### Maximum zone-centre phonon frequency without LO shift, minimum optical phonon frequency and density of crystals that contain molybdenum from calculation

Below are 14 crystals that contain molybdenum. For each one, UPET 0.3.1 calculations at the PET-MAD-S 1.6 level give the maximum zone-centre phonon frequency without LO shift, minimum optical phonon frequency and density shown.

```
crystal,"max. phonon at Γ, no LO shift (cm⁻¹)",min. optical phonon at Γ (cm⁻¹),density (g/cm³)
Nb3Mo5N8 (Cm),594.79,-121,8.7
MoSi2 (P6_222),402.21,195,6.4
HfTiW2Mo2 (Imm2),326.05,130,12.4
NbW2Mo (Pm),221.62,133,14.1
AlRu2Mo (Heusler),301.19,134,9.5
Ti2MoN3 (I4/mmm),572.20,-152,6.7
Mo2Sn2N5F5 (Pm),1083.54,-585,4.7
W3Mo4 (C2/m),216.62,134,14.0
Nb3Mo5 (C2/m),213.68,118,9.5
WMoO5 (I4mm),915.62,-201,4.8
W3MoO12 (P4/mmm),964.23,-335,6.4
TaMo2 (I4/mmm),245.44,142,12.6
TaWMo2As6 (Cm),294.81,85,9.2
Mg2MoN2Cl (P-6m2),629.78,-53,4.5
```

NbW2Mo has the highest density in the table, 14.1 g/cm³, and Mg2MoN2Cl has the lowest, 4.5 g/cm³. You can see a tendency for the maximum zone-centre phonon frequency without LO shift to be lower where the density is higher. TaMo2 does not fit this tendency: its density is higher than that of Nb3Mo5 (12.6 g/cm³ against 9.5 g/cm³), yet its maximum zone-centre phonon frequency without LO shift is higher, 245.44 cm⁻¹ against 213.68 cm⁻¹. The trend also fails for Nb3Mo5N8 and MoSi2. Here Nb3Mo5N8 reaches a higher density than MoSi2 does (8.7 g/cm³ and 6.4 g/cm³), while the maximum zone-centre phonon frequency without LO shift of Nb3Mo5N8 is higher than that of MoSi2 (594.79 cm⁻¹ and 402.21 cm⁻¹). Averaged over the 4 crystals that contain nitrogen, the density comes to 6.2 g/cm³. The other crystals give a mean of 9.9 g/cm³.

The table reports imaginary phonon frequencies with a minus sign. When a mode has an imaginary frequency, the structure is not stable as given.